**Table of work function, surface energy and mean nearest-neighbour distance for films that contain magnesium**

Calculated work function, surface energy and mean nearest-neighbour distance for 11 films that contain magnesium. Method: PBEsol. Code: SIESTA 5.4.2.

| crystal | crystal structure | film | work function (eV) | surface energy (J/m²) | mean nearest-neighbour distance (Å) |
|---|---|---|---|---|---|
| Ba2Mg(101) | I4/mcm | 11.2 Å | 1.194 | 0.6 | 3.562 |
| CaLiMg2(110) | P4/mmm | 10.2 Å | 2.363 | 0.7 | 3.071 |
| LaMg3(110) | Fm-3m | 10.5 Å | 2.946 | 1.0 | 3.197 |
| LiMg(110) | CsCl type | 14.5 Å | 3.164 | 0.8 | 2.935 |
| MgGaN(100) | P4/nmm | 7.9 Å | 3.513 | 1.6 | 1.950 |
| LiMgSn(110) | half-Heusler | 9.0 Å | 3.535 | 0.5 | 2.777 |
| MgPd(110) | CsCl type | 4.5 Å | 3.614 | 1.3 | 2.684 |
| MgNiTe4(001) | P2_1/c | 13.4 Å | 4.502 | 0.4 | 2.623 |
| MgCd2O3(10-10) | P-3m1 | 8.4 Å | 4.999 | 2.2 | 2.131 |
| MgZn3O4(010) | Amm2 | 3.9 Å | 5.293 | 3.1 | 1.919 |
| MgCu2O3(010) | Pmmn | 9.3 Å | 5.490 | 1.7 | 1.983 |

- Crystals with a larger work function mostly have a smaller mean nearest-neighbour distance. Not without exceptions.
- MgNiTe4(001) and MgGaN(100) go against this. Work function: 4.502 eV for MgNiTe4(001), 3.513 eV for MgGaN(100). Mean nearest-neighbour distance: 2.623 Å for MgNiTe4(001), 1.950 Å for MgGaN(100). So MgNiTe4(001) has the larger work function but the larger mean nearest-neighbour distance.
- Work function is almost equal for MgGaN(100) and LiMgSn(110), at 3.513 eV and 3.535 eV. But mean nearest-neighbour distance is 1.950 Å for MgGaN(100) and 2.777 Å for LiMgSn(110).
- Largest value of mean nearest-neighbour distance is for Ba2Mg(101) (3.562 Å). Smallest is for MgZn3O4(010) (1.919 Å).